Here we look at 10 crystals of two elements. For each one, the mean nearest-neighbour distance, Poisson's ratio and elastic constant C11 were computed with r2SCAN, using the unnamed code, and the results are collected in the table.

```
crystal    structure  mean nearest-neighbour distance (Å)  Poisson's ratio  C11 (GPa)
Ni7Cu          Fm-3m                                2.466           0.2989      290.2
Ta2Nb3          R-3m                                2.821           0.3740      249.4
MgTe             R3m                                2.799           0.3403       56.9
ScCo       CsCl type                                2.684           0.2742      227.4
Cu2Se          Pn-3m                                2.242           0.4953       59.4
LaZn       CsCl type                                3.250           0.2645       71.9
ZrPt8         I4/mmm                                2.795           0.3487      378.9
CaAl2    cubic Laves                                2.986           0.1923      122.1
CuBr     zinc blende                                2.449           0.3934       57.9
BaTe       rock salt                                3.532           0.2547       72.8
```

For mean nearest-neighbour distance, the table runs from 2.242 Å for Cu2Se up to 3.532 Å for BaTe. There is a tendency here, though not a strict law. A larger mean nearest-neighbour distance generally goes with a lower Poisson's ratio. Ta2Nb3 and Ni7Cu run against this tendency. Ta2Nb3 has the larger mean nearest-neighbour distance of the two (2.821 Å and 2.466 Å), while its Poisson's ratio is higher (0.3740 and 0.2989).